**Table: mean nearest-neighbour distance and surface energy for films that contain tungsten**

The table below lists the mean nearest-neighbour distance and surface energy of 16 films that contain tungsten, which I calculated with PET-MAD-S 1.6 in UPET.

```
crystal       crystal structure    film  mean nearest-neighbour distance (Å)  surface energy (J/m²)
WMoB4(11-20)                R3m   4.5 Å                                 1.89                    3.0
WMoN2(11-20)               P3m1   5.9 Å                                 1.94                    1.4
SrW2O6(010)                C2/m  17.6 Å                                 1.94                    1.0
WN(10-10)              wurtzite   7.5 Å                                 1.96                    1.3
WP(100)                    Pnma   5.7 Å                                 2.43                    2.4
WMo3(010)                  Cmmm   6.7 Å                                 2.67                    3.1
Nb2WMo2(110)               C2/m   8.5 Å                                 2.62                    3.0
W3Si5Ge(010)               Imm2  14.6 Å                                 2.56                    2.9
TaW2(10-10)               P-3m1  11.8 Å                                 2.65                    3.5
TaNbWC3(010)               Imm2   8.9 Å                                 2.12                    1.2
BaWO4(001)               I4_1/a  12.9 Å                                 1.94                    0.5
IrW(100)                   Pmma   8.9 Å                                 2.65                    2.9
TiW4(010)                  Fmmm   4.5 Å                                 2.62                    3.2
W6C5(010)                  C2/m  13.7 Å                                 2.13                    2.9
WMo(100)                   C2/m  13.3 Å                                 2.68                    3.3
WO3(100)                 P4/ncc   5.3 Å                                 1.75                    0.9
```

If we sort the table by mean nearest-neighbour distance, WO3(100) comes at one end with 1.75 Å and WMo(100) at the other with 2.68 Å. As a rough rule, the higher the surface energy, the larger the mean nearest-neighbour distance, with some exceptions. Not every pair fits. For WMoB4(11-20) and TaNbWC3(010) the surface energy is 3.0 J/m² and 1.2 J/m², the mean nearest-neighbour distance 1.89 Å and 2.12 Å, so WMoB4(11-20) has the smaller mean nearest-neighbour distance in spite of its higher surface energy.